**Table: density, formation energy and volume per atom for crystals that contain lead**

We ran PBEsol calculations in VASP on 9 crystals that contain lead and collected their density, formation energy and volume per atom in the table below. The mean atomic mass column is taken from the formula, not from any of the runs.

| crystal | structure | density (g/cm³) | mean atomic mass (u) | formation energy (eV/atom) | volume per atom (Å³) |
|---|---|---|---|---|---|
| MgPb4TeSe4 | R3m | 7.740 | 129.7 | -0.61 | 27.816 |
| PbBiP12 | P-1 | 5.056 | 56.3 | 0.14 | 18.485 |
| Nb6SnPb | Pm-3 | 9.967 | 110.4 | -0.08 | 18.397 |
| RuSnPb2O6 | I4/m | 9.433 | 73.0 | -1.23 | 12.853 |
| SrPb2TeO6 | Fm-3m | 7.948 | 72.6 | -1.53 | 15.160 |
| Pb4Te2SeS | P4/mmm | 8.141 | 149.4 | -0.40 | 30.469 |
| HgSnPb2 | Cm | 11.065 | 183.4 | 0.00 | 27.527 |
| Sn3PbS4 | Pm-3m | 5.939 | 86.4 | -0.47 | 24.172 |
| SnPbPF | Amm2 | 6.995 | 94.0 | -0.61 | 22.307 |

If you sort by volume per atom, you will see the mean atomic mass climb along with it for most of the crystals, though not for every one. Take PbBiP12 (volume per atom 18.485 Å³, mean atomic mass 56.3 u) and RuSnPb2O6 (volume per atom 12.853 Å³, mean atomic mass 73.0 u). The first has the larger volume per atom, but its mean atomic mass is lower, which goes against the trend.